## Crystals that contain osmium: mean nearest-neighbour distance and density

Using PET-OMat-S in UPET, mean nearest-neighbour distance and density were calculated for 11 crystals that contain osmium, and the table gives the results. The mean atomic mass needs no calculation of the crystal, since the formula fixes it. As with any calculation of this kind, there is no indication of whether all these crystals can be made. Some exist only on paper.

| crystal | structure | mean atomic mass (u) | mean nearest-neighbour distance (Å) | density (g/cm³) |
|---|---|---|---|---|
| Os2B3C | Pmn2_1 | 70.8 | 1.8724 | 12.836 |
| MgTiOs2C4 | P4mm | 62.6 | 1.7492 | 8.688 |
| LuYMgOs | F-43m | 119.6 | 3.0340 | 9.238 |
| Ti2MnOs | Heusler | 85.2 | 2.6381 | 10.013 |
| Fe2NiOsB4 | Pm | 50.5 | 1.9812 | 9.778 |
| Sr2NiOsO6 | P4/mmm | 52.0 | 2.1132 | 6.819 |
| OsSe4 | C2/m | 101.2 | 2.4775 | 7.646 |
| MgHfOs2C4 | P4mm | 78.9 | 1.7783 | 10.761 |
| ZrOs | CsCl type | 140.7 | 2.8443 | 13.192 |
| VOs2Si | Heusler | 114.9 | 2.5888 | 14.282 |
| Al13Os4 | C2/m | 65.4 | 2.5650 | 6.977 |

- On the whole, the crystals with a larger mean nearest-neighbour distance are also those with a higher mean atomic mass, with some exceptions.
- Sr2NiOsO6 runs against this: its mean nearest-neighbour distance is larger than that of MgHfOs2C4 (2.1132 Å against 1.7783 Å), yet its mean atomic mass, 52.0 u, is lower than the 78.9 u of MgHfOs2C4.
- With 3.0340 Å, LuYMgOs has the largest mean nearest-neighbour distance in the table, while MgTiOs2C4 has the smallest, 1.7492 Å.
- VOs2Si and Al13Os4 have nearly the same mean nearest-neighbour distance, 2.5888 Å and 2.5650 Å, yet clearly different values of mean atomic mass: 114.9 u and 65.4 u.